Notes on Young's modulus and elastic constant C11 in crystals that contain aluminium

The table lists Young's modulus and elastic constant C11 for 19 crystals that contain aluminium, all calculated with PET-OMat-S in UPET 0.3.1. Calculations of this kind say nothing about whether each crystal can actually be made, and some of them are known only on paper.

```
crystal	structure	Young's modulus (GPa)	C11 (GPa)
Al2AgSn2Sb	P-6m2	19	72.15
Al4In2As5P	P3m1	44	98.29
AlGa2Bi3	P6_3mc	49	63.34
ZnAl4Pd	I422	54	129.88
LiAlS2	P3m1	54	86.09
Al2BiP	P3m1	69	88.16
Al4HgAs4Se	R3m	86	110.61
AlGa5As6	R3	95	115.24
AlAs	zinc blende	100	103.61
CaAl2	cubic Laves	110	108.13
ZrHfAl2Fe2	P-62m	119	188.73
TiAlAg	P6_3/mmc	139	208.04
Al3CoNiIr	P3m1	144	299.57
AlFeBi2O6	R-3	183	252.95
Sc3AlC	Pm-3m	190	208.75
LaAl2FeO6	Fm-3m	219	272.75
Ba2NbAlO6	P4/mmm	246	280.47
TaMnAlCo	F-43m	313	379.61
Zr3HfAl4N8	P-3m1	368	464.75
```

There is a general tendency here for a higher Young's modulus to go with a higher elastic constant C11. The trend fails for AlAs and ZnAl4Pd. Although the Young's modulus of AlAs is higher (100 GPa, against 54 GPa), its elastic constant C11 is lower, at 103.61 GPa against 129.88 GPa. Zr3HfAl4N8 has the highest elastic constant C11, at 464.75 GPa. AlGa2Bi3 has the lowest, at 63.34 GPa.